# Calculation of mean nearest-neighbour distance and density for crystals of three elements

For 14 crystals of three elements, the mean nearest-neighbour distance and density were calculated with the unnamed plane-wave code at the r2SCAN level. The results are given in the table.

| crystal | mean nearest-neighbour distance (Å) | density (g/cm³) |
|---|---|---|
| Li2BrCl (P-3m1) | 2.644 | 2.878 |
| TiAl4Cu (I4/mmm) | 2.634 | 3.287 |
| Ga3Sb2As (Cmc2_1) | 2.526 | 5.469 |
| NbCoMo (Ima2) | 2.519 | 9.388 |
| ZrHf2C3 (Immm) | 2.323 | 10.565 |
| Nb4MoN5 (R-3m) | 2.191 | 8.416 |
| ScNbB2 (Pmn2_1) | 2.147 | 5.426 |
| ScBiO3 (R-3c) | 2.136 | 7.652 |
| Ti5NbC3 (P31m) | 2.121 | 5.095 |
| B2SbP (P-4m2) | 2.075 | 4.945 |
| Hf2N2O (I4/mmm) | 2.021 | 7.703 |
| LuMoO4 (Cmmm) | 1.989 | 7.402 |
| ThGeO4 (I4_1/amd) | 1.857 | 7.090 |
| Al4Bi2O9 (Pbam) | 1.853 | 6.210 |

Among the crystals listed, the density is highest for ZrHf2C3, at 10.565 g/cm³, and lowest for Li2BrCl, at 2.878 g/cm³. Within this table, the density shows no recognisable trend with the mean nearest-neighbour distance.